## Calculated band gap, surface energy, electron affinity and ionisation energy for films with (10-11) faces

The table lists the band gap, surface energy, electron affinity and ionisation energy of 14 films with (10-11) faces, all calculated with PBE in GPAW 26.7.0.

| crystal | crystal structure | film | band gap (eV) | surface energy (J/m²) | electron affinity (eV) | ionisation energy (eV) |
|---|---|---|---|---|---|---|
| GeO2(10-11) | P3_221 | 10.5 Å | 1.0 | 1.228 | 6.6 | 7.588 |
| ZnSnO3(10-11) | R-3 | 8.9 Å | 1.3 | 1.464 | 5.6 | 6.836 |
| In2S3(10-11) | R-3c | 8.2 Å | 1.4 | 0.058 | 5.3 | 6.725 |
| TiO2(10-11) | P3_121 | 3.9 Å | 2.6 | 0.528 | 4.8 | 7.433 |
| NaSbO3(10-11) | R-3 | 4.5 Å | 2.4 | 0.751 | 4.0 | 6.380 |
| CaZn2As2(10-11) | P-3m1 | 12.9 Å | 0.8 | 0.702 | 3.9 | 4.626 |
| BaAg2S2(10-11) | P-3m1 | 13.5 Å | 0.9 | 0.502 | 3.9 | 4.775 |
| Al2O3(10-11) | R-3c | 7.9 Å | 3.6 | 1.993 | 3.7 | 7.321 |
| CaZn2Sb2(10-11) | P-3m1 | 13.8 Å | 0.4 | 0.341 | 3.6 | 3.990 |
| Hf2P2S(10-11) | P-3m1 | 6.2 Å | 0.5 | 0.868 | 3.3 | 3.786 |
| BaCd2As2(10-11) | P-3m1 | 10.6 Å | 0.5 | 0.312 | 3.1 | 3.693 |
| Li3Bi(10-11) | P6_3/mmc | 11.2 Å | 0.6 | 0.609 | 2.6 | 3.261 |
| MgSiO3(10-11) | R-3 | 7.9 Å | 3.1 | 1.581 | 2.4 | 5.515 |
| Sc2O3(10-11) | R-3c | 8.9 Å | 3.5 | 1.653 | 2.2 | 5.717 |

- At the top of the electron affinity range stands GeO2(10-11) with 6.6 eV. At the bottom stands Sc2O3(10-11) with 2.2 eV.
- Crystals with a larger electron affinity mostly have a higher ionisation energy as well.
- Compare CaZn2Sb2(10-11) and Sc2O3(10-11): the electron affinity is 3.6 eV for CaZn2Sb2(10-11) and 2.2 eV for Sc2O3(10-11), while the ionisation energy is 3.990 eV and 5.717 eV. Against the tendency, the ionisation energy of CaZn2Sb2(10-11) is lower.